Here we have 12 films that contain nitrogen, and for each one the table lists the density of states near the Fermi level, surface energy and mean nearest-neighbour distance, all calculated with r2SCAN in VASP.

```
crystal	crystal structure	film	DOS within 0.2 eV of the Fermi level (states/eV per atom)	surface energy (J/m²)	mean nearest-neighbour distance (Å)
Ba2N(11-20)	R-3m	11.8 Å	0.37	0.27	2.542
BaN2(010)	C2/c	8.7 Å	0.55	0.68	1.702
MgReN2(11-20)	P6_3/mmc	7.2 Å	0.51	1.37	2.043
HfTiCrN3(010)	Imm2	6.5 Å	0.27	1.38	2.099
ZrTi2CN2(110)	I4/mmm	4.4 Å	0.49	1.45	2.086
Ti3MoN2(100)	Imm2	4.1 Å	0.79	1.86	2.038
HfTi3N2(010)	Amm2	6.9 Å	0.71	2.35	2.063
ZrTiN(100)	Pmn2_1	6.3 Å	0.92	2.37	2.037
HfTiN2(100)	C2/m	9.3 Å	0.39	2.82	2.082
Nb2CN(100)	Imm2	7.4 Å	0.65	2.87	2.134
Ti4VN5(001)	Immm	7.4 Å	0.67	3.04	2.014
TaN(11-20)	WC type	13.2 Å	0.36	3.47	2.179
```

As a rough rule in this table, a higher density of states near the Fermi level goes along with a smaller mean nearest-neighbour distance, with some exceptions. Take Ti3MoN2(100) and BaN2(010), though. The density of states near the Fermi level of Ti3MoN2(100) is higher, 0.79 states/eV per atom to 0.55 states/eV per atom, but its mean nearest-neighbour distance, at 2.038 Å, is larger than the 1.702 Å of BaN2(010). Nothing in the table has a density of states near the Fermi level above that of ZrTiN(100), 0.92 states/eV per atom, or below that of HfTiCrN3(010), 0.27 states/eV per atom.